Data: densities of crystals of three elements

The following 10 crystals of three elements are listed with their densities, as calculated in SIESTA 5.4.2 with AM05. The column of mean atomic mass follows directly from each formula.

```
crystal      structure  mean atomic mass (u)  density (g/cm³)
CuScO2            R-3m                  35.1              4.6
CaCdF4          P4/mmm                  38.1              4.8
Zr2Ti3N5          R-3m                  39.6              6.4
GeSnO4           P-4m2                  42.6              6.5
MgSnO2          P4/nmm                  43.8              5.2
ZnCdO2           P-4m2                  52.4              6.3
AlRu2Mo        Heusler                  81.3              9.7
TiPtGe    half-Heusler                 105.2             10.1
TaGe2Pb           Pmm2                 133.4              8.7
CaCdAu2        Heusler                 136.6             11.2
```

Mean atomic mass and density tend to rise together: where mean atomic mass is higher, density is mostly higher. MgSnO2 and Zr2Ti3N5 depart from this. The mean atomic mass of MgSnO2 is higher (43.8 u against 39.6 u), but its density is lower (5.2 g/cm³ against 6.4 g/cm³). Although the atoms of MgSnO2 are heavier on average, it is the less dense of the two. The reason is its larger volume per atom: 13.967 Å³, compared with 10.348 Å³ for Zr2Ti3N5. Likewise, ZnCdO2 has a higher mean atomic mass than GeSnO4 (52.4 u against 42.6 u) and still a lower density (6.3 g/cm³ against 6.5 g/cm³). Larger volume per atom makes ZnCdO2 less dense than GeSnO4: 13.784 Å³ against 10.839 Å³. This outweighs the heavier atoms of ZnCdO2, since density is mean atomic mass over volume per atom. The 4 crystals that contain oxygen have a mean density of 5.7 g/cm³, the others one of 8.5 g/cm³. Of the crystals listed, CaCdAu2 has the highest density and CuScO2 the lowest.